Below are the density of states near the Fermi level, maximum shift of a host atom and outward shift of the neighbours of 10 point defects in crystals that contain molybdenum, all calculated in the unnamed code at the LDA level.

```
crystal,crystal structure,defect,DOS within 0.4 eV of the Fermi level (states/eV per atom),max. shift of a host atom (Å),mean outward shift of neighbours (Å)
Zr2NbMoN4,Pmm2,"Nb vacancy, cell of 31 atoms",0.3,0.16,0.115
Nb2MoN3,Cmcm,"Nb vacancy, cell of 35 atoms",0.3,0.11,0.090
VMoN2,P6_3/mmc,"N vacancy, cell of 31 atoms",0.5,0.07,0.035
WMoN2,P3m1,"Mo vacancy (site 1 of 2), cell of 31 atoms",0.3,0.16,0.020
MoN,P6_3mc,"N vacancy (site 2 of 2), cell of 47 atoms",0.4,0.04,0.013
ReMoS4,–,"Re vacancy, sheet, cell of 35 atoms",0.2,0.19,-0.003
W3Mo5N8,Pm,"W-on-Mo antisite (site 2 of 5), cell of 32 atoms",0.4,0.01,-0.009
Nb2PtIrMo4,Pm,"Mo-on-Nb antisite (site 2 of 2), cell of 32 atoms",1.0,0.07,-0.015
Ru3Mo,P6_3/mmc,"Mo vacancy, cell of 23 atoms",1.0,0.07,-0.030
WMoSi4,Cmmm,"Si vacancy (next to 3 Mo, 5 Si and 2 W), cell of 47 atoms",0.2,0.14,-0.036
```

- Where the density of states near the Fermi level is higher, the maximum shift of a host atom tends to be smaller.
- Compare the Mo-on-Nb antisite in Nb2PtIrMo4 and the W-on-Mo antisite in W3Mo5N8: the density of states near the Fermi level is 1.0 states/eV per atom against 0.4 states/eV per atom, so higher for the Mo-on-Nb antisite in Nb2PtIrMo4, but the maximum shift of a host atom of the Mo-on-Nb antisite in Nb2PtIrMo4, 0.07 Å, is larger than the 0.01 Å of the W-on-Mo antisite in W3Mo5N8.
- The Mo vacancy in Ru3Mo and the N vacancy in MoN form one more exception, as the Mo vacancy in Ru3Mo has the higher density of states near the Fermi level of the two (1.0 states/eV per atom and 0.4 states/eV per atom) but a larger maximum shift of a host atom (0.07 Å and 0.04 Å).
- The maximum shift of a host atom is largest for the Re vacancy in ReMoS4, at 0.19 Å, and smallest for the W-on-Mo antisite in W3Mo5N8, at 0.01 Å.